## A survey of copper-doped crystals: computed change in volume per atom, distance to the site's neighbours, maximum gap near the Fermi level and substitution energy

For 13 copper-doped crystals, the change in volume per atom, distance to the site's neighbours, maximum gap near the Fermi level and substitution energy listed in the table are results of calculations carried out with the unnamed plane-wave code at the PBEsol level.

```
crystal     crystal structure                      defect  change in volume (%)  mean distance to neighbours (Å)  max. gap near the Fermi level (eV)  substitution energy (eV)
BN                   wurtzite  Cu-doped, cell of 48 atoms                  3.07                            1.820                                 4.4                      8.16
Ge3N4                  P6_3/m  Cu-doped, cell of 42 atoms                  0.59                            1.880                                 1.5                      4.85
ZnGeN2                 Pna2_1  Cu-doped, cell of 32 atoms                 -0.21                            2.021                                 1.3                      2.29
ZnH4SeN2                 P2_1  Cu-doped, cell of 32 atoms                 -1.49                            2.046                                 2.0                      1.70
In2O3                    R-3c  Cu-doped, cell of 30 atoms                 -2.09                            2.056                                 0.6                      3.83
MgMoO4                   C2/m  Cu-doped, cell of 24 atoms                 -1.12                            2.079                                 2.1                      5.41
MgCdSiSnO6                 R3  Cu-doped, cell of 40 atoms                  0.23                            2.161                                 1.4                      5.41
ZnGeP2                  I-42d  Cu-doped, cell of 40 atoms                 -0.77                            2.246                                 0.9                      0.74
CdAg2SiS4              Pmn2_1  Cu-doped, cell of 32 atoms                 -2.61                            2.293                                 1.1                      1.19
MgGeP2                  I-42d  Cu-doped, cell of 40 atoms                 -1.75                            2.302                                 1.0                      1.49
Na2Nb4O11                C2/m  Cu-doped, cell of 34 atoms                  0.18                            2.311                                 1.3                      3.24
MgCd2Se3               Cmc2_1  Cu-doped, cell of 24 atoms                 -2.26                            2.401                                 0.8                      2.85
NaZnAs                 P4/nmm  Cu-doped, cell of 24 atoms                 -1.46                            2.538                                 0.3                      0.33
```

Cu-doped NaZnAs has the lowest substitution energy in the table, 0.33 eV, whereas that of Cu-doped BN, 8.16 eV, is the highest. On the whole, the substitution energy and the maximum gap near the Fermi level rise together: where the substitution energy is higher, the maximum gap near the Fermi level is usually larger too. A counterexample is provided by Cu-doped In2O3, whose substitution energy is higher than that of Cu-doped ZnH4SeN2 (3.83 eV against 1.70 eV) while its maximum gap near the Fermi level is smaller (0.6 eV against 2.0 eV). The 4 crystals that contain zinc have a mean substitution energy of 1.26 eV, compared with 4.05 eV for the remainder. All defects considered here are neutral, with energies given for atoms exchanged with the pure elements.